## Comparing volume per atom, formation energy and density among crystals of space group Fm-3m

The following table gives calculated values for the volume per atom, formation energy and density of 12 crystals of space group Fm-3m. The calculations were carried out in VASP 6.6.1 with LDA. As a rule, LDA slightly underestimates volumes compared with measurement. The densities are therefore slightly too high.

| crystal | volume per atom (Å³) | formation energy (eV/atom) | density (g/cm³) |
|---|---|---|---|
| Ba2TaRuO6 | 12.7 | -2.921 | 8.512 |
| Ba2TiNbO6 | 12.8 | -3.436 | 6.616 |
| BaSrNb2O6 | 13.0 | -3.284 | 6.465 |
| NaLaZr2O6 | 13.5 | -3.422 | 5.397 |
| Sr2LaTiO6 | 14.5 | -3.132 | 5.253 |
| InPd7 | 14.7 | -0.239 | 12.163 |
| GaSi3 | 15.0 | 0.395 | 4.254 |
| Sr2LaHfO6 | 15.6 | -3.213 | 6.279 |
| Sr2LaZrO6 | 15.8 | -3.155 | 5.281 |
| Cs2TlFeF6 | 18.0 | -2.536 | 5.888 |
| K2WCl6 | 23.1 | -1.532 | 3.784 |
| K2TiCl6 | 23.2 | -2.001 | 2.692 |

Of the crystals in the table, K2TiCl6 has the largest volume per atom, 23.2 Å³, and Ba2TaRuO6 has the smallest, 12.7 Å³. Broadly speaking, the volume per atom decreases as the density increases in this set, so that a higher density generally means a smaller volume per atom. The tendency does not hold for every pair. Compare InPd7 and BaSrNb2O6: InPd7 has the higher density (12.163 g/cm³ against 6.465 g/cm³), while its volume per atom is larger (14.7 Å³ against 13.0 Å³). Why is InPd7 denser than BaSrNb2O6 when its volume per atom is larger? Its atoms are heavier on average (107 u against 51 u), and since density is the mean atomic mass divided by the volume per atom, this is enough to give InPd7 the higher density. In the series Sr2LaTiO6 14.5 Å³, Sr2LaZrO6 15.8 Å³, Sr2LaHfO6 15.6 Å³, a single element is replaced by the next one down its group. The volume per atom rises at some steps and falls at others.